Crystals that contain gallium compared by band gaps

For 18 crystals that contain gallium, the band gaps were calculated with HSE06+D4, using the unnamed code. The results are collected in the table that follows. Relaxation of the crystal structures preceded these calculations and was carried out with PBEsol. The mean atomic mass in the table is not a result of the calculations. It follows directly from the chemical formula.

| crystal | band gap (eV) | mean atomic mass (u) |
|---|---|---|
| GaInBiAs (R3m) | 0.0 | 117.11 |
| Ga7SbAs6 (R3m) | 0.5 | 75.67 |
| GaInAs2 (P3m1) | 0.5 | 83.60 |
| Ga4SbP3 (R3m) | 0.5 | 61.70 |
| AlGaIn4As6 (Cm) | 0.9 | 83.79 |
| AlGa3In2As6 (P31m) | 0.9 | 76.28 |
| GaIn2As2P (Cm) | 1.0 | 80.03 |
| Ga3In2N5 (R3m) | 1.2 | 50.88 |
| GaInN2 (R3m) | 1.3 | 53.14 |
| Al2Ga3InAs6 (P31m) | 1.3 | 68.96 |
| Ga2In2AsP3 (Cm) | 1.5 | 67.12 |
| AlGa2In3N6 (Cm) | 1.5 | 49.58 |
| GaAlAs2 (P3m1) | 1.6 | 61.64 |
| Ga3As2P (Imm2) | 1.8 | 65.00 |
| GaAlP2 (P3m1) | 2.3 | 39.66 |
| GaInO3 (Cm) | 3.1 | 46.51 |
| ZnGa2S4 (I-42m) | 3.2 | 47.58 |
| Al2Ga3N5 (R3m) | 3.6 | 33.32 |

- Where the band gap is larger, the mean atomic mass is generally lower.
- One departure from the rule concerns GaIn2As2P and Ga4SbP3. Although GaIn2As2P has the larger band gap (1.0 eV, compared with 0.5 eV), its mean atomic mass of 80.03 u is higher than the 61.70 u of Ga4SbP3.
- The largest band gap in the table belongs to Al2Ga3N5 (3.6 eV), the smallest to GaInBiAs (0.0 eV).